The table below collects the work function and density of states near the Fermi level for 8 sheets that contain tantalum. Every value comes from an LDA calculation carried out in SIESTA.

```
crystal                   form  work function (eV)  DOS within 0.2 eV of the Fermi level (states/eV per atom)
TaS2     turned 180°, S over S                 6.3                                                      0.739
TaNbO4                2 layers                 7.2                                                      0.522
TaMoS4                2 layers                 6.2                                                      0.446
TaSnS4                2 layers                 5.8                                                      0.389
HfTaSe4               2 layers                 5.2                                                      0.385
Ta2PbS6           single layer                 6.1                                                      0.293
TaSbSe4           single layer                 5.7                                                      0.276
Ta2SnS6           single layer                 5.8                                                      0.200
```

The density of states near the Fermi level ranges from 0.200 states/eV per atom for Ta2SnS6 up to 0.739 states/eV per atom for TaS2. Looking at the work function and the density of states near the Fermi level side by side, the two tend to increase together: a larger work function mostly comes with a higher density of states near the Fermi level. Set against HfTaSe4, Ta2SnS6 breaks the pattern: with 5.8 eV its work function is larger than the 5.2 eV of HfTaSe4, but with 0.200 states/eV per atom its density of states near the Fermi level is lower than the 0.385 states/eV per atom of HfTaSe4.